### Formation energy, elastic constant C44, elastic constant C12 and elastic constant C33 across crystals of space group P3m1 that contain antimony

The table below holds calculated values of formation energy, elastic constant C44, elastic constant C12 and elastic constant C33 for 14 crystals of space group P3m1 that contain antimony. All of them come from MACE-MPA-0 runs in MACE.

| crystal | formation energy (eV/atom) | C44 (GPa) | C12 (GPa) | C33 (GPa) |
|---|---|---|---|---|
| AlGa2In3Sb6 | -0.1255 | 17.7 | 29.8 | 85.4 |
| Ga3SbAs2 | -0.2571 | 23.6 | 32.8 | 106.9 |
| In3SbAs2 | -0.1836 | 15.7 | 34.0 | 79.9 |
| AlIn2Sb2P | -0.1638 | 17.8 | 35.4 | 84.2 |
| In3SbAsP | -0.1653 | 16.0 | 36.3 | 84.8 |
| Al3Ga4InSb8 | -0.1615 | 22.1 | 37.2 | 96.2 |
| In3SbP2 | -0.1497 | 17.7 | 39.7 | 89.1 |
| LiSbS2 | -0.5823 | 11.5 | 45.2 | 40.0 |
| Al3SbAs2 | -0.3486 | 26.2 | 45.4 | 123.8 |
| Al3SbP2 | -0.4164 | 31.5 | 53.9 | 143.8 |
| InNi2AgSb | -0.1052 | 40.1 | 80.5 | 158.2 |
| AlSbAsN | -0.0493 | 16.6 | 81.2 | 108.9 |
| GaIn2SbN4 | 0.1342 | 1.6 | 84.7 | 209.5 |
| PdPtBiSb | -0.3901 | 25.1 | 92.4 | 163.4 |

The formation energy and the elastic constant C44 show no clear relation in this table. The formation energy increases steadily along Al3SbAs2 -0.3486 eV/atom, Ga3SbAs2 -0.2571 eV/atom, In3SbAs2 -0.1836 eV/atom, where only one element moves down its group.